This table holds calculated density, volume per atom and minimum direct gap for 10 crystals that contain titanium. The method was PBE+U, run in Quantum ESPRESSO. The mean atomic mass is not a calculated result. It follows directly from the formula.

| crystal | structure | density (g/cm³) | mean atomic mass (u) | volume per atom (Å³) | minimum direct gap (eV) |
|---|---|---|---|---|---|
| TiO2 | P6_222 | 2.2 | 26.62 | 20.310 | 3.629 |
| PbTiO3 | P4mm | 7.2 | 60.61 | 14.064 | 2.896 |
| TiC2O6 | C222 | 2.7 | 18.65 | 11.670 | 2.873 |
| BaTiO3 | R3m | 5.8 | 46.64 | 13.429 | 2.823 |
| CaTiO3 | cubic perovskite | 3.8 | 27.19 | 11.739 | 2.790 |
| HfTiO4 | I-4m2 | 6.1 | 48.39 | 13.151 | 2.769 |
| HfTiO4 | Cmmm | 6.8 | 48.39 | 11.837 | 2.433 |
| MgTiO3 | cubic perovskite | 3.5 | 24.03 | 11.322 | 2.219 |
| BaSrTi2O6 | Fm-3m | 5.4 | 41.67 | 12.796 | 2.142 |
| TiO2 | rutile | 4.1 | 26.62 | 10.736 | 2.065 |

Crystals with a larger volume per atom tend to have a larger minimum direct gap as well. The rule is not strict. Compare HfTiO4 (I-4m2) and TiC2O6. HfTiO4 (I-4m2) has the larger volume per atom, 13.151 Å³ against 11.670 Å³. But its minimum direct gap, 2.769 eV, is smaller than the 2.873 eV of TiC2O6.